The table below gives the electron affinity, minimum direct gap and ionisation energy of 9 sheets that contain sulfur, calculated with HSE06@PBE in GPAW. Each structure had first been relaxed with r2SCAN+D3(BJ).

| crystal | form | electron affinity (eV) | minimum direct gap (eV) | ionisation energy (eV) |
|---|---|---|---|---|
| Bi2S3 | 2 layers | 5.12 | 1.42 | 6.534 |
| Nb2SeS3Br4 | 3 layers | 3.68 | 2.12 | 5.787 |
| ZrS3 | 2 layers | 4.34 | 2.17 | 6.492 |
| WS2 | 2 layers | 3.54 | 2.32 | 5.515 |
| Zr3Se2S4 | 2 layers | 4.79 | 2.32 | 6.618 |
| Hf3SeS5 | 2 layers | 4.73 | 2.53 | 6.713 |
| PtSn2S6 | 2 layers | 4.61 | 2.54 | 6.901 |
| ZrS2 | single layer | 4.79 | 2.89 | 7.009 |
| SiS2 | 3 layers | 3.60 | 3.09 | 6.257 |

At 5.12 eV, the electron affinity of Bi2S3 is the largest in the table. The electron affinity of WS2, at 3.54 eV, is the smallest. The electron affinities and ionisation energies broadly rise together: crystals with a larger electron affinity mostly show a higher ionisation energy. Bi2S3 is an exception: its electron affinity is larger than that of PtSn2S6 (5.12 eV against 4.61 eV), yet its ionisation energy is lower (6.534 eV against 6.901 eV).